### Crystals that contain antimony: formation energy and volume per atom

We look at 9 crystals that contain antimony. Their formation energy and volume per atom were calculated with PBE+D3. The code was CP2K 2026.2.

```
crystal            formation energy (eV/atom)  volume per atom (Å³)
BiSbS3 (R3m)                          -0.3579                25.219
AlGa2SbAs2 (Cm)                       -0.3179                25.357
BiSb3Se6 (Cm)                         -0.2934                27.779
Al2In3SbAs4 (R3m)                     -0.2537                27.933
In4SbAs2P (P-42m)                     -0.1983                30.010
Ga6InSb5As2 (R3m)                     -0.1853                28.791
AlInSbAs (R3m)                        -0.1813                29.322
Ga5Sb4P (R3m)                         -0.1667                27.740
In2SbP (P3m1)                         -0.1459                30.925
```

In2SbP has the largest volume per atom, at 30.925 Å³. BiSbS3 has the smallest, at 25.219 Å³. Compare formation energy and volume per atom. In most cases, the crystal with the higher formation energy also has the larger volume per atom.

Ga5Sb4P and In4SbAs2P are one exception. The formation energy of Ga5Sb4P is higher (-0.1667 eV/atom against -0.1983 eV/atom). But its volume per atom is smaller (27.740 Å³ against 30.010 Å³). 5 crystals here contain indium. Their mean volume per atom is 29.396 Å³. For the others, it is 26.524 Å³.